**Calculated lattice parameter a and lattice parameter b of crystals of space group Cm that contain phosphorus**

Calculated values of the lattice parameter a and lattice parameter b are reported here for 7 crystals of space group Cm that contain phosphorus. All calculations were carried out in VASP at the AM05 level.

```
crystal         a (Å)  b (Å)
Ga3InSb2AsP    13.961  4.206
TaNbAsP        11.886  3.373
Nb2AsP         11.885  3.380
AlGa2InSb2AsP  13.963  4.210
Al3InSb2AsP    14.020  4.225
TaNbP4          8.810  3.236
Ta2AsP         11.888  3.359
```

The largest lattice parameter a in the table is found for Al3InSb2AsP (14.020 Å), the smallest for TaNbP4 (8.810 Å). Crystals with a larger lattice parameter a tend to have a larger lattice parameter b as well.

One exception is given by Ta2AsP, whose lattice parameter a (11.888 Å) is larger than that of Nb2AsP (11.885 Å) while its lattice parameter b (3.359 Å) is smaller than that of Nb2AsP (3.380 Å). The 3 crystals that contain indium have a mean lattice parameter a of 13.981 Å. For the others, the mean is 11.117 Å.